We calculated the elastic constant C33, elastic constant C11 and transverse speed of sound of 16 crystals that contain bismuth with MACE-MPA-0, using MACE 0.3.16. The results are collected in the table. The mean atomic mass was not a result of the calculations. It follows from the formula.

\begin{tabular}{lrrrr}
\hline
crystal & mean atomic mass (u) & C33 (GPa) & C11 (GPa) & transverse speed of sound (km/s) \\
\hline
K2Ca2BiAs (P4mm) & 73.7 & 37.17 & 44.1 & 1.908 \\
Bi2SbTe2S (P-3m1) & 137.8 & 49.31 & 74.6 & 1.239 \\
NiBi2 (P31m) & 158.9 & 58.75 & 76.0 & 1.145 \\
CuAg2Bi (P3m1) & 122.1 & 82.72 & 67.3 & 0.872 \\
Lu2BiP (R-3m) & 147.5 & 109.81 & 107.5 & 1.967 \\
RbBiO2 (R-3m) & 81.6 & 110.38 & 120.7 & 2.215 \\
LiAgBi2O6 (R3) & 62.9 & 114.60 & 142.8 & 1.970 \\
TaSn2BiO6 (R-3) & 72.3 & 123.25 & 102.2 & 1.606 \\
Zr5Bi3P (P6\_3/mcm) & 123.8 & 148.81 & 207.3 & 2.649 \\
AgBiO2 (R-3m) & 87.2 & 168.07 & 103.3 & 1.473 \\
NaLi6BiO6 (R-3m) & 26.4 & 174.55 & 133.5 & 2.749 \\
PtBi (NiAs type) & 202.0 & 188.86 & 127.3 & 1.383 \\
Ba2NbBiO6 (P4/mmm) & 67.3 & 209.95 & 215.6 & 2.697 \\
K2TaBiO6 (P4/mmm) & 56.4 & 255.74 & 270.4 & 3.495 \\
GaCu2BiO4 (P-3m1) & 58.7 & 271.85 & 111.9 & 1.772 \\
AlAu2BiO4 (P-3m1) & 86.7 & 317.48 & 121.9 & 1.605 \\
\hline
\end{tabular}

Crystals with a higher elastic constant C11 mostly had a higher transverse speed of sound as well, though not in every case. An exception to this was found in PtBi compared with K2Ca2BiAs: 127.3 GPa against 44.1 GPa for the elastic constant C11, which is higher for PtBi, but 1.383 km/s against 1.908 km/s for the transverse speed of sound, which is lower for PtBi. At the top of the range for transverse speed of sound was K2TaBiO6 with 3.495 km/s. At the bottom was CuAg2Bi with 0.872 km/s.